### Crystals of three elements: mean nearest-neighbour distance, density and band gap

For 8 crystals of three elements, the table gives mean nearest-neighbour distance, density and band gap. Everything in it was computed with rSCAN in GPAW.

<table>
<tr><th>crystal</th><th>structure</th><th>mean nearest-neighbour distance (Å)</th><th>density (g/cm³)</th><th>band gap (eV)</th></tr>
<tr><td>ScAuSn</td><td>half-Heusler</td><td>2.80</td><td>8.85</td><td>0.215</td></tr>
<tr><td>AlSbP2</td><td>P3m1</td><td>2.43</td><td>3.30</td><td>0.000</td></tr>
<tr><td>LiBeP</td><td>P4/nmm</td><td>2.34</td><td>1.99</td><td>1.503</td></tr>
<tr><td>Ga4P3N</td><td>Cm</td><td>2.18</td><td>4.43</td><td>0.000</td></tr>
<tr><td>CuBSe2</td><td>I-42d</td><td>2.16</td><td>5.70</td><td>1.721</td></tr>
<tr><td>ZnCdO2</td><td>P3m1</td><td>2.01</td><td>6.29</td><td>0.404</td></tr>
<tr><td>Ge2SiN4</td><td>spinel</td><td>1.85</td><td>5.84</td><td>2.271</td></tr>
<tr><td>TiGeO4</td><td>F-43m</td><td>1.75</td><td>2.25</td><td>4.839</td></tr>
</table>

At the top end for density is ScAuSn with 8.85 g/cm³. At the bottom is LiBeP with 1.99 g/cm³. The density and the band gap don't appear to be related in any obvious way here. Split the table by whether the crystals contain phosphorus: the 3 that do average 3.24 g/cm³ in density, the others 5.79 g/cm³.